Using the unnamed code at the r2SCAN level, we obtained the density, basal-plane phonon-limited resistivity at 300 K and electron–phonon coupling constant of 7 crystals of space group P6_3/mmc that contain carbon, as listed below.

| crystal | density (g/cm³) | basal-plane phonon-limited resistivity at 300 K (μΩ cm) | electron–phonon coupling λ |
|---|---|---|---|
| Ti2InC | 6.2 | 8.77 | 0.136 |
| Ti2AlC | 4.0 | 8.40 | 0.162 |
| Ti2GaC | 5.4 | 10.57 | 0.184 |
| Ti3GeC2 | 5.4 | 15.28 | 0.277 |
| Nb2AlC | 6.4 | 11.81 | 0.345 |
| V2SnC | 7.2 | 20.80 | 0.492 |
| TiAlMo2C2 | 6.7 | 44.45 | 0.581 |

V2SnC shows the highest density in the set, 7.2 g/cm³, and Ti2AlC the lowest, 4.0 g/cm³. A higher density is, for most entries, accompanied by a higher basal-plane phonon-limited resistivity at 300 K. Exceptions do occur. Ti2InC has a higher density than Ti3GeC2 (6.2 g/cm³ against 5.4 g/cm³), yet its basal-plane phonon-limited resistivity at 300 K is lower (8.77 μΩ cm against 15.28 μΩ cm). The density grows steadily down the group: Ti2AlC 4.0 g/cm³, Ti2GaC 5.4 g/cm³, Ti2InC 6.2 g/cm³.